# Maximum atomic spin moment and maximum gap near the Fermi level for a set of point defects in crystals that contain gallium

Calculations with LAK, performed in VASP, yield the maximum atomic spin moment and maximum gap near the Fermi level of the 11 point defects in crystals that contain gallium listed below. The structures used here are those obtained earlier by relaxation with PBEsol.

```
crystal,crystal structure,defect,max. spin moment of an atom (μB),max. gap near the Fermi level (eV)
Li2AlGaO4,C222_1,25% Ti,0.771,4.50
Al2GaInO6,R3,16.7% N,0.576,1.90
Ga2InN3,I-4m2,"Ga vacancy, cell of 29 atoms",0.561,0.41
AlGa2BN4,Pm,"B vacancy, cell of 31 atoms",0.545,2.36
Al3GaB2N6,Cm,"B vacancy (site 2 of 2), cell of 35 atoms",0.440,3.91
Al3GaO6,R3,"Sn-doped, cell of 40 atoms",0.347,3.96
AlGaO3,R32,"F interstitial, cell of 41 atoms",0.244,4.70
AlGaIn2N4,I-4,"In vacancy (site 1 of 2), +1.5% biaxial strain in the (001) plane, cell of 31 atoms",0.189,0.42
GaN,wurtzite,"Pb-doped, cell of 36 atoms",0.180,1.36
GaAlN2,P-4m2,"N vacancy, cell of 31 atoms",0.167,2.51
GaP,zinc blende,"P interstitial, cell of 33 atoms",0.119,0.91
```

Within this table, the maximum gap near the Fermi level and the maximum atomic spin moment show no clear relation. Of all crystals listed, the F interstitial in AlGaO3 has the largest maximum gap near the Fermi level (4.70 eV) and the Ga vacancy in Ga2InN3 the smallest (0.41 eV). The 8 crystals that contain aluminium have a mean maximum gap near the Fermi level of 3.03 eV. For the remaining crystals the mean is 0.89 eV.